Net spin moment per atom and volume per atom of crystals of four elements

The table lists the net spin moment per atom and volume per atom of 10 crystals of four elements, as calculated with PBE+U in VASP 6.6.1. Mean atomic masses are taken from the formulas and are not results of the calculations.

| crystal | structure | mean atomic mass (u) | net moment per atom (μB) | volume per atom (Å³) |
|---|---|---|---|---|
| EuRhBC | P4_1 | 69.42 | 1.7 | 15.80 |
| La3ScMn2O8 | P4mm | 49.97 | 0.7 | 14.28 |
| CaGdNi8B2 | P6/mmm | 57.37 | 0.6 | 12.56 |
| Ba4Mn3MoO12 | Im-3m | 50.10 | 0.6 | 13.24 |
| MnAg2Ge2O6 | Fdd2 | 46.54 | 0.5 | 15.85 |
| Cs2HfCo3F12 | R-3m | 47.17 | 0.2 | 17.68 |
| Na2Ti3VO9 | C2/m | 25.63 | 0.1 | 12.59 |
| CaNi2B2O6 | I-42m | 25.01 | 0.0 | 12.12 |
| KSrFeO3 | Cmce | 38.43 | 0.0 | 16.91 |
| BaLaV2O6 | P4/mmm | 47.41 | 0.0 | 12.58 |

Averaged over the 7 crystals that contain oxygen, the net spin moment per atom is 0.3 μB. For the remaining crystals, the average is 0.8 μB. In general, the mean atomic mass is higher where the net spin moment per atom is larger. An exception is found for MnAg2Ge2O6 and BaLaV2O6: the net spin moment per atom of MnAg2Ge2O6 is larger (0.5 μB against 0.0 μB), yet its mean atomic mass is lower (46.54 u against 47.41 u).